We calculated the formation energy and density of states near the Fermi level of 8 crystals that contain scandium using PBEsol as implemented in Quantum ESPRESSO, and the results are collected in the following table. The column of mean atomic masses is derived from the formulas and is not a result of the calculations.

```
crystal    structure  formation energy (eV/atom)  DOS within 0.2 eV of the Fermi level (states/eV per atom)  mean atomic mass (u)
LaScSb        I4/mmm                     -0.9092                                                       1.45                   102
ScAlPd2      Heusler                     -0.9608                                                       0.47                    71
Sc6NiTe2       P-62m                     -0.7368                                                       1.28                    65
Sc3MoN         Pm-3m                     -0.6124                                                       1.03                    49
RbScRu2O6      I-42m                     -1.5880                                                       0.59                    43
Sc4TiPN4          Cm                     -1.8196                                                       0.20                    31
Sc2CO           R-3m                     -2.0017                                                       0.09                    29
ScTiO3           R3c                     -3.2819                                                       0.40                    28
```

The formation energy and the density of states near the Fermi level tend to increase together, so that crystals whose formation energy is higher mostly show a higher density of states near the Fermi level. This trend does not hold for every pair, however. Of Sc3MoN and LaScSb, Sc3MoN has the higher formation energy (-0.6124 eV/atom against -0.9092 eV/atom), yet its density of states near the Fermi level (1.03 states/eV per atom) is lower than that of LaScSb (1.45 states/eV per atom). The density of states near the Fermi level is highest for LaScSb (1.45 states/eV per atom) and lowest for Sc2CO (0.09 states/eV per atom). Averaged over the 3 crystals that contain oxygen, the density of states near the Fermi level is 0.36 states/eV per atom, compared with 0.89 states/eV per atom for the others.